# Ionisation energy, electron affinity and minimum direct gap for a set of films with (100) faces

In the following table, 8 films with (100) faces are compared by their ionisation energy, electron affinity and minimum direct gap, each value calculated with HISS in the unnamed plane-wave code. Relaxed structures were taken from a prior step with HSE06.

| crystal | crystal structure | film | ionisation energy (eV) | electron affinity (eV) | minimum direct gap (eV) |
|---|---|---|---|---|---|
| TeO2(100) | P2_12_12_1 | 6.4 Å | 7.70 | 3.38 | 4.3 |
| Ga2O3(100) | Pbcn | 14.7 Å | 8.14 | 3.03 | 5.1 |
| Cd2SiSnP4(100) | I-4 | 8.6 Å | 5.58 | 3.92 | 1.8 |
| Sn2Te5(100) | C2/m | 17.5 Å | 5.15 | 3.76 | 1.4 |
| Sr2MgSb2(100) | Cmc2_1 | 4.7 Å | 4.08 | 2.97 | 1.1 |
| ZnP2(100) | Pna2_1 | 9.2 Å | 5.60 | 3.25 | 2.7 |
| Mg2CdSeS2(100) | Cmc2_1 | 12.3 Å | 7.17 | 3.16 | 4.0 |
| Ag2SiSe3(100) | Cmc2_1 | 12.0 Å | 6.34 | 3.76 | 2.6 |

On the whole, a larger minimum direct gap goes with a higher ionisation energy in this table. An exception to the tendency is found in ZnP2(100) and Ag2SiSe3(100), where the minimum direct gap is larger for ZnP2(100) (2.7 eV versus 2.6 eV) while the ionisation energy of ZnP2(100) is lower (5.60 eV versus 6.34 eV). The minimum direct gap spans from 1.1 eV for Sr2MgSb2(100) up to 5.1 eV for Ga2O3(100).